### Computed values for films that contain phosphorus: ionisation energy and electron affinity

The table below gives the ionisation energy and electron affinity of 15 films that contain phosphorus, calculated with PBE in GPAW. All crystal structures were relaxed beforehand with LDA.

| crystal | crystal structure | film | ionisation energy (eV) | electron affinity (eV) |
|---|---|---|---|---|
| GaP(0001) | R-3m | 6.3 Å | 4.6 | 3.0 |
| Al2Ga3P5(010) | Cm | 3.8 Å | 5.8 | 3.8 |
| In3SbP2(110) | – | 12 Å, Sb at the surface | 4.2 | 3.8 |
| GaBP2(11-20) | R3m | 3.5 Å | 5.5 | 3.9 |
| Al2Ga2In2As5P(11-20) | – | 8 Å, P at the surface | 5.1 | 3.9 |
| InCuPI(11-20) | R3m | 10.3 Å | 4.9 | 3.9 |
| GaPO4(110) | C222_1 | 14.5 Å | 8.3 | 3.9 |
| InP(110) | – | 12 Å, P at the surface | 5.2 | 4.0 |
| Ga2SbP(11-20) | – | 8 Å, Sb at the surface | 4.9 | 4.0 |
| GaIn2AsP2(010) | Imm2 | 18.3 Å | 5.0 | 4.0 |
| Ga4SbAsP2(11-20) | – | 8 Å, As at the surface | 5.0 | 4.0 |
| In3P2N(110) | – | 12 Å, N at the surface | 4.5 | 4.5 |
| AlInAsP(11-20) | R3m | 6.1 Å | 5.2 | 4.7 |
| Ga3SbP2(11-20) | P3m1 | 6.0 Å | 5.1 | 4.9 |
| ZnSnP2(110) | I-42d | 5.9 Å | 5.1 | 5.0 |

Of the crystals listed, GaPO4(110) has the highest ionisation energy (8.3 eV) and In3SbP2(110) the lowest ionisation energy (4.2 eV). Judged from this table, electron affinity and ionisation energy are not related in any obvious manner.